For 17 crystals that contain bromine, the table gives the volume per atom and band gap as calculated with vdW-DF-C09 using SIESTA. The mean atomic mass is derived from the formula alone.

| crystal | structure | mean atomic mass (u) | volume per atom (Å³) | band gap (eV) |
|---|---|---|---|---|
| AuBr | P4_2/ncm | 138 | 26.4 | 1.392 |
| PbBr2 | Pnma | 122 | 29.5 | 3.024 |
| CsPbBr3 | cubic perovskite | 116 | 39.5 | 1.380 |
| SnPbBr6 | P312 | 101 | 34.0 | 0.891 |
| Ag4I2BrCl | I4mm | 100 | 26.7 | 0.988 |
| Cs2BrF | P4/mbm | 91 | 32.3 | 4.365 |
| GaSbBr | P-3m1 | 90 | 26.5 | 0.000 |
| SrBr2 | rutile | 82 | 36.8 | 4.840 |
| ScAgBr4 | P2/m | 79 | 27.4 | 1.291 |
| MnBr2 | rutile | 72 | 25.5 | 0.836 |
| NbInP2Br2 | P2/m | 72 | 24.3 | 0.000 |
| CrBr2 | rutile | 71 | 24.5 | 0.000 |
| LiAsBr4 | R-3m | 67 | 24.2 | 0.000 |
| Cu2BrCl | P3m1 | 61 | 20.9 | 0.870 |
| RbAlPBr | Cc | 56 | 29.8 | 2.059 |
| TiBrN | Pmmn | 47 | 17.6 | 0.544 |
| VBrClO | Imm2 | 46 | 18.8 | 0.000 |

Crystals with a larger volume per atom tend to have a larger band gap, though not in every case. Compared with Cu2BrCl, GaSbBr has the larger volume per atom (26.5 Å³ against 20.9 Å³) and still the smaller band gap (0.000 eV against 0.870 eV).